PBEsol calculations in the unnamed plane-wave code give the transverse speed of sound, mean nearest-neighbour distance and effective hole mass of the 13 crystals that contain bromine listed here.

| crystal | structure | transverse speed of sound (km/s) | mean nearest-neighbour distance (Å) | hole mass (mₑ) |
|---|---|---|---|---|
| Cs2Pb2I3Br3 | Cmmm | 1.214 | 3.1620 | 0.2 |
| In2IBr | C2/m | 1.331 | 3.1023 | 0.2 |
| CuAg3Br4 | P-43m | 0.975 | 2.5101 | 0.4 |
| MgSn2Br6 | P-31m | 1.556 | 2.7542 | 0.5 |
| MgPb2Br6 | P-31m | 1.448 | 2.7644 | 0.6 |
| RbSr2AsBr2 | P-6m2 | 1.843 | 3.2100 | 0.6 |
| InSb2BrO4 | P4/mmm | 2.479 | 2.3191 | 0.7 |
| KLi3Tl2I3Br3 | Cm | 1.320 | 2.9723 | 0.8 |
| Cs4Br3Cl | Im-3m | 1.470 | 3.6404 | 1.0 |
| CsRb3Pb4Br12 | Pm | 1.184 | 3.0690 | 1.4 |
| Cs3RbPb4Br12 | Pm | 1.175 | 3.0800 | 1.4 |
| Bi2IBrO2 | Pmn2_1 | 1.474 | 2.4990 | 1.5 |
| Na3CrBr6 | P-31c | 1.353 | 2.6268 | 6.3 |

The effective hole mass does not follow the mean nearest-neighbour distance in any clear way here.